For 14 point defects in crystals that contain selenium we have calculated the maximum atomic spin moment and gap between filled and empty levels with LDA, using SIESTA, and the results are collected in the following table. All crystal structures had first been relaxed with r2SCAN, and the calculations were then carried out on those structures.

```
crystal     crystal structure                               defect  max. spin moment of an atom (μB)  gap between filled and empty levels (eV)
Mg2SeS                    R3m     H interstitial, cell of 33 atoms                              0.44                                      0.44
Na4SeSO8                 F222           Cl-doped, cell of 28 atoms                              0.25                                      0.38
K2SeS2                 Cmc2_1            P-doped, cell of 30 atoms                              0.45                                      0.36
MgSe2                    Pa-3           Br-doped, cell of 24 atoms                              0.60                                      0.30
Mg8Se5S3                  R3m                             11.1% As                              0.57                                      0.23
In2Se3                      –     P-doped, sheet, cell of 30 atoms                              0.55                                      0.19
Na2MgSe2                 Ibam           As-doped, cell of 30 atoms                              0.60                                      0.03
RuSe2                    Pa-3  Ru-on-Se antisite, cell of 24 atoms                              0.96                                      0.00
CaSeO4                 I4_1/a         Ca vacancy, cell of 23 atoms                              0.28                                      0.00
Ga2CuAgSe4                I-4           Pd-doped, cell of 32 atoms                              0.43                                      0.00
MgSe                rock salt         Mg vacancy, cell of 53 atoms                              0.00                                      0.00
Sn2SeS3                  Imm2            P-doped, cell of 24 atoms                              0.55                                      0.00
Cr2CdSe4               spinel           Au-doped, cell of 28 atoms                              3.15                                      0.00
MgZnSe2                  R-3m         Zn vacancy, cell of 27 atoms                              0.00                                      0.00
```

For these crystals, knowing the gap between filled and empty levels tells us little about the maximum atomic spin moment, since the two are not clearly related here.